For 9 films that contain oxygen we list here the band gap, ionisation energy and electron affinity, which were obtained from calculations with PBE, carried out in GPAW. The crystal structures used here had been relaxed beforehand with PBEsol.

```
crystal         crystal structure                     film  band gap (eV)  ionisation energy (eV)  electron affinity (eV)
Mg2Pt3O8(0001)               R-3m                    9.7 Å           1.77                   7.253                    5.48
GaInO3(100)                     –  13 Å, In at the surface           1.91                   6.696                    4.79
TiO2(001)                  P2_1/c                    7.4 Å           2.82                   7.687                    4.87
Ga2O3(10-11)                 R-3c                    6.2 Å           2.85                   7.841                    4.99
GaHO2(010)                   Pnma                    6.0 Å           3.02                   7.386                    4.37
HfTiO4(110)                Pmc2_1                   10.7 Å           3.06                   7.361                    4.30
LiTaO3(11-20)                 R3c                    7.7 Å           3.11                   6.977                    3.86
ZrO2(001)                I4_1/amd                   13.3 Å           3.15                   5.913                    2.76
Zr4HfO10(101)                I4/m                    8.5 Å           3.80                   6.447                    2.65
```

The band gap broadly moves against the electron affinity, so that crystals whose electron affinity is larger tend to have a band gap that is smaller. A departure from this tendency is seen for Ga2O3(10-11) and GaInO3(100). Of the two, Ga2O3(10-11) has the larger electron affinity, 4.99 eV compared with 4.79 eV, whereas its band gap, 2.85 eV, is larger than the 1.91 eV of GaInO3(100). Of the crystals listed, Mg2Pt3O8(0001) has the largest electron affinity, 5.48 eV, and Zr4HfO10(101) the smallest, at 2.65 eV. A similar electron affinity does not imply a similar band gap, as GaInO3(100) and TiO2(001) show: their electron affinities of 4.79 eV and 4.87 eV nearly coincide, while their band gaps are 1.91 eV and 2.82 eV.